Listed are 6 crystals of three elements and their minimum direct gap, effective hole mass and effective electron mass. The calculations used HLE16 and were carried out in VASP 6.6.1. The structures come from an earlier relaxation with HSE06. Unlike the other columns, the mean atomic mass needs no calculation. The formula fixes it.

| crystal | structure | minimum direct gap (eV) | hole mass (mₑ) | mean atomic mass (u) | electron mass (mₑ) |
|---|---|---|---|---|---|
| ZnHgSe2 | Pna2_1 | 1.14 | 0.326 | 105.98 | 0.12 |
| BaPb3O4 | I4mm | 3.33 | 3.273 | 102.87 | 2.00 |
| Ag2SiSe3 | Cmc2_1 | 1.70 | 1.054 | 80.12 | 0.28 |
| BePbN2 | I-42d | 0.72 | 0.320 | 61.06 | 0.15 |
| TiNiGe | half-Heusler | 0.95 | 1.076 | 59.73 | 0.78 |
| BeGeN2 | I-42d | 4.12 | 0.605 | 27.41 | 0.38 |

Where the effective electron mass is larger, the effective hole mass is mostly larger too. BePbN2 and ZnHgSe2 go against this. Although BePbN2 has the larger effective electron mass of the two (0.15 mₑ and 0.12 mₑ), its effective hole mass of 0.320 mₑ is smaller than the 0.326 mₑ of ZnHgSe2. The effective hole mass is largest for BaPb3O4, at 3.273 mₑ, and smallest for BePbN2, at 0.320 mₑ.